### Table of elastic constant C12, Young's modulus and Poisson's ratio for crystals that contain indium

Below are 18 crystals that contain indium. Their elastic constant C12, Young's modulus and Poisson's ratio come from calculations with PET-OMAD-S in UPET.

| crystal | C12 (GPa) | Young's modulus (GPa) | Poisson's ratio |
|---|---|---|---|
| LiInTe2 (I-42d) | 21.1 | 31.1 | 0.31 |
| In3Sb2As (I-4m2) | 22.2 | 56.0 | 0.29 |
| In5Sb4P (R3m) | 28.6 | 52.9 | 0.30 |
| InCdSbS (R3m) | 31.3 | 49.5 | 0.32 |
| GaIn2Te3 (P-3m1) | 32.6 | 49.5 | 0.32 |
| MgIn4CdTe8 (F-43m) | 38.7 | 32.2 | 0.37 |
| In4AsP3 (R3m) | 42.2 | 77.2 | 0.29 |
| InCuTeS (R3m) | 50.5 | 40.6 | 0.38 |
| Al2InP3 (P3m1) | 52.1 | 94.2 | 0.29 |
| AlInP2 (P3m1) | 53.7 | 89.2 | 0.30 |
| Al2GaIn2N5 (I-4m2) | 65.9 | 198.3 | 0.30 |
| InAg6Sn (P4/mmm) | 95.0 | 58.9 | 0.41 |
| Sr2VInO6 (P4/mmm) | 96.0 | 180.7 | 0.30 |
| AlGaIn2N4 (P3m1) | 106.5 | 178.8 | 0.31 |
| Sc4InN5 (I4/m) | 111.9 | 328.9 | 0.22 |
| ZrInNi2 (Heusler) | 120.2 | 145.7 | 0.33 |
| Ga3InN4 (I4/mmm) | 152.3 | 303.6 | 0.26 |
| In2Pt8P (P4/mmm) | 198.1 | 163.9 | 0.37 |

- In most cases, a higher elastic constant C12 goes with a higher Young's modulus. There may be exceptions.
- MgIn4CdTe8 and In3Sb2As go against this trend. The elastic constant C12 of MgIn4CdTe8 is higher (38.7 GPa against 22.2 GPa). But its Young's modulus is lower (32.2 GPa against 56.0 GPa).
- The highest elastic constant C12 belongs to In2Pt8P, with 198.1 GPa. The lowest elastic constant C12 belongs to LiInTe2, with 21.1 GPa.